Results for crystals of space group Im-3: formation energy and lattice parameter a

This table lists the formation energy and lattice parameter a of 9 crystals of space group Im-3, calculated with PBE in VASP 6.6.1.

| crystal | formation energy (eV/atom) | a (Å) |
|---|---|---|
| Nd12Mn6Ga | 0.14 | 10.021 |
| Ni4SnBi12 | 0.01 | 9.706 |
| Al12W | -0.08 | 7.588 |
| DyMn4Sb12 | -0.09 | 9.318 |
| NiSb3 | -0.14 | 9.251 |
| NaCo4Sb12 | -0.20 | 9.174 |
| BaCu3Ru4O12 | -1.05 | 7.545 |
| SrCu3Ru4O12 | -1.09 | 7.502 |
| CaCu3Ru4O12 | -1.09 | 7.471 |

The 3 crystals that contain copper have a mean formation energy of -1.08 eV/atom, the others one of -0.06 eV/atom. In most cases, the crystals with a higher formation energy also show a larger lattice parameter a. Al12W doesn't follow this tendency: its formation energy is higher than that of NiSb3 (-0.08 eV/atom against -0.14 eV/atom), yet its lattice parameter a is smaller (7.588 Å against 9.251 Å).